For 14 crystals that contain titanium, the density of states near the Fermi level, formation energy and density were calculated with PBEsol using GPAW 26.7.0. The values are given below.

| crystal | structure | DOS within 0.2 eV of the Fermi level (states/eV per atom) | formation energy (eV/atom) | density (g/cm³) |
|---|---|---|---|---|
| NaTiO3 | P4mm | 0.59 | -2.1899 | 3.0 |
| ZrHf2TiN4 | Cmmm | 0.35 | -1.8933 | 10.4 |
| Hf3TiN2 | Amm2 | 0.44 | -1.3527 | 11.8 |
| MgTiSe3 | Cm | 0.21 | -1.0518 | 4.7 |
| ScTiPt2 | Amm2 | 0.77 | -0.9966 | 12.0 |
| Ti4InGeC2 | P-6m2 | 0.40 | -0.8265 | 6.0 |
| TiAlCoIr | Pmmm | 0.52 | -0.7111 | 10.2 |
| Ti3PtSi4 | Pm | 0.64 | -0.6515 | 6.4 |
| Ti2VSi3 | Amm2 | 0.66 | -0.5643 | 4.7 |
| TiNiSiGe | Pmn2_1 | 0.33 | -0.4876 | 6.4 |
| Ti2TaPtSi4 | Pmmm | 0.76 | -0.4824 | 8.3 |
| Ti3Ta2CuRu4 | P4mm | 0.47 | -0.4556 | 11.1 |
| TiVGe2 | Cmmm | 0.69 | -0.3424 | 6.8 |
| HfTi2 | P-6m2 | 1.03 | 0.0735 | 8.4 |

No clear relation between density and density of states near the Fermi level is seen in this table. The highest density in the table is found for ScTiPt2 (12.0 g/cm³), and the lowest density for NaTiO3 (3.0 g/cm³). When only the 3 crystals that contain hafnium are considered, the mean density is 10.2 g/cm³. The rest average 7.2 g/cm³. A pair with nearly identical density is Hf3TiN2 and ScTiPt2, at 11.8 g/cm³ and 12.0 g/cm³. Their values of density of states near the Fermi level, 0.44 states/eV per atom and 0.77 states/eV per atom, are quite different.